Table of density of states near the Fermi level and work function for films with (0001) faces

We consider 7 films with (0001) faces. Their density of states near the Fermi level and work function were calculated with VASP at the PBE level and are listed below.

```
crystal        crystal structure                     film  DOS within 0.2 eV of the Fermi level (states/eV per atom)  work function (eV)
AgAu2(0001)                    –   7 Å, Au at the surface                                                       0.31                5.00
GaInP2(0001)                   –  13 Å, In at the surface                                                       0.56                4.81
Fe2Ni2W(0001)                  –    8 Å, W at the surface                                                       1.12                3.71
Rh(0001)                     hcp                   11.0 Å                                                       1.79                5.21
TiTa(0001)                     –   9 Å, Ta at the surface                                                       1.79                4.91
Sc3Cd(0001)             P6_3/mmc                   10.4 Å                                                       1.85                3.70
Ni(0001)                     hcp                   16.3 Å                                                       2.09                5.08
```

The work function is largest for Rh(0001), at 5.21 eV, and smallest for Sc3Cd(0001), at 3.70 eV. Knowing the density of states near the Fermi level of a crystal in this table does not allow a reliable estimate of its work function.